**A table of defect formation energy and density of states near the Fermi level for point defects in crystals that contain molybdenum**

The table lists the defect formation energy and density of states near the Fermi level of 13 point defects in crystals that contain molybdenum. All values were calculated with LDA in Quantum ESPRESSO 7.5.

| crystal | crystal structure | defect | defect formation energy (eV) | DOS within 0.4 eV of the Fermi level (states/eV per atom) |
|---|---|---|---|---|
| Mo3Ge | Pm-3n | Mo vacancy, cell of 31 atoms | 1.972 | 0.52 |
| WMo3N2 | Pmm2 | W vacancy (site 1 of 2), cell of 23 atoms | 1.158 | 0.53 |
| VMoN2 | P6_3/mmc | Mo vacancy, cell of 31 atoms | 2.900 | 0.49 |
| WMoSi3Ge | P4mm | Si-on-Ge antisite, cell of 24 atoms | −0.579 | 0.15 |
| Mo2BC | R-3m | B vacancy, cell of 27 atoms | −0.006 | 0.50 |
| TiAlMoC | P-6m2 | Al-on-Mo antisite, cell of 32 atoms | 1.191 | 0.46 |
| TiMoN2 | P-3m1 | Ti vacancy, cell of 35 atoms | 4.900 | 0.45 |
| WMoN2 | Pmm2 | N vacancy (next to 2 Mo and 4 W), cell of 31 atoms | 0.789 | 0.45 |
| Nb2W2Mo | I4/mmm | Mo-on-Nb antisite, cell of 25 atoms | 0.115 | 0.49 |
| TaMoN2 | P-3m1 | Ta vacancy, cell of 35 atoms | 1.994 | 0.31 |
| Mo3Si | Pm-3n | Si vacancy, cell of 31 atoms | 3.755 | 0.47 |
| W2MoN3 | P-6m2 | B interstitial, cell of 25 atoms | 2.147 | 0.38 |
| K2MoCl6 | Fm-3m | K vacancy, cell of 35 atoms | 3.577 | 0.43 |

The highest defect formation energy belongs to the Ti vacancy in TiMoN2 (4.900 eV), the lowest defect formation energy to the Si-on-Ge antisite in WMoSi3Ge (−0.579 eV). In this set, the density of states near the Fermi level and the defect formation energy seem to vary independently of each other. Crystals that contain tungsten (5 of them) average 0.726 eV in defect formation energy, against 2.535 eV for the remainder. Each defect is neutral, and any atom that is added or removed comes from or goes to the pure element.